**Volumes per atom for a set of crystals of space group P6mm**

We calculated the volumes per atom for 10 crystals of space group P6mm and collected the results in the table below. The method was PBE, and the program was VASP. We did not calculate the mean atomic mass. It came straight from the formula of each crystal.

| crystal | mean atomic mass (u) | volume per atom (Å³) |
|---|---|---|
| ZrTi2B3 | 36.56 | 12.52 |
| Ga3SbN2 | 59.82 | 16.00 |
| MgSi3N2 | 22.76 | 16.63 |
| Mg3CdS2 | 41.57 | 22.23 |
| Si4F | 26.27 | 22.96 |
| Ca2Ta3O | 106.50 | 24.63 |
| GaInN | 66.18 | 24.96 |
| Sn3Te2O | 104.55 | 33.28 |
| Sr3Si2 | 63.81 | 50.56 |
| Sr | 87.62 | 55.19 |

Next we compared the mean atomic mass with the volume per atom. Crystals with a higher mean atomic mass mostly had a larger volume per atom as well, though not in every case. The trend breaks for Ga3SbN2 and Si4F. Although the mean atomic mass of Ga3SbN2 is higher (59.82 u, compared with 26.27 u for Si4F), the volume per atom of Ga3SbN2 is smaller (16.00 Å³, compared with 22.96 Å³). The largest volume per atom in the table belonged to Sr, with 55.19 Å³, and the smallest to ZrTi2B3, with 12.52 Å³. The 3 crystals that contain nitrogen had a mean volume per atom of 19.20 Å³. For the other crystals the mean was 31.62 Å³.